# Density, volume per atom and maximum zone-centre phonon frequency without LO shift across crystals of space group R-3m

What follows is a table of 12 crystals of space group R-3m, each given with its density, volume per atom and maximum zone-centre phonon frequency without LO shift. None of these figures was measured: they come from calculations with PET-OMat-S, carried out in UPET 0.3.1.

```json
[
  {"crystal": "TaCu", "density (g/cm³)": 13.016, "volume per atom (Å³)": 15.60, "max. phonon at Γ, no LO shift (cm⁻¹)": 210.7},
  {"crystal": "Ge8Te4SeS3", "density (g/cm³)": 5.508, "volume per atom (Å³)": 23.86, "max. phonon at Γ, no LO shift (cm⁻¹)": 170.4},
  {"crystal": "SmLuTe2", "density (g/cm³)": 8.241, "volume per atom (Å³)": 29.24, "max. phonon at Γ, no LO shift (cm⁻¹)": 147.8},
  {"crystal": "Co2Ni3O5", "density (g/cm³)": 6.463, "volume per atom (Å³)": 9.61, "max. phonon at Γ, no LO shift (cm⁻¹)": 535.7},
  {"crystal": "Hf2C", "density (g/cm³)": 12.395, "volume per atom (Å³)": 16.48, "max. phonon at Γ, no LO shift (cm⁻¹)": 588.3},
  {"crystal": "ZrNb6N7", "density (g/cm³)": 7.897, "volume per atom (Å³)": 11.22, "max. phonon at Γ, no LO shift (cm⁻¹)": 526.3},
  {"crystal": "ErTlSe2", "density (g/cm³)": 7.566, "volume per atom (Å³)": 29.06, "max. phonon at Γ, no LO shift (cm⁻¹)": 156.7},
  {"crystal": "K3Au3Sb2", "density (g/cm³)": 6.209, "volume per atom (Å³)": 31.81, "max. phonon at Γ, no LO shift (cm⁻¹)": 180.6},
  {"crystal": "CoNiC4", "density (g/cm³)": 5.782, "volume per atom (Å³)": 7.93, "max. phonon at Γ, no LO shift (cm⁻¹)": 585.8},
  {"crystal": "CaHfH6", "density (g/cm³)": 6.046, "volume per atom (Å³)": 7.71, "max. phonon at Γ, no LO shift (cm⁻¹)": 1370.2},
  {"crystal": "Mn3Fe5Pt2", "density (g/cm³)": 11.343, "volume per atom (Å³)": 12.21, "max. phonon at Γ, no LO shift (cm⁻¹)": 267.4},
  {"crystal": "K4SnP2", "density (g/cm³)": 2.100, "volume per atom (Å³)": 38.07, "max. phonon at Γ, no LO shift (cm⁻¹)": 265.9}
]
```

The density ranges from 2.100 g/cm³ for K4SnP2 to 13.016 g/cm³ for TaCu. Within this set, density and volume per atom vary without an evident link. Mean atomic mass divided by volume per atom gives the density. With the former in u and the latter in Å³, the result is multiplied by 1.6605 to express it in g/cm³.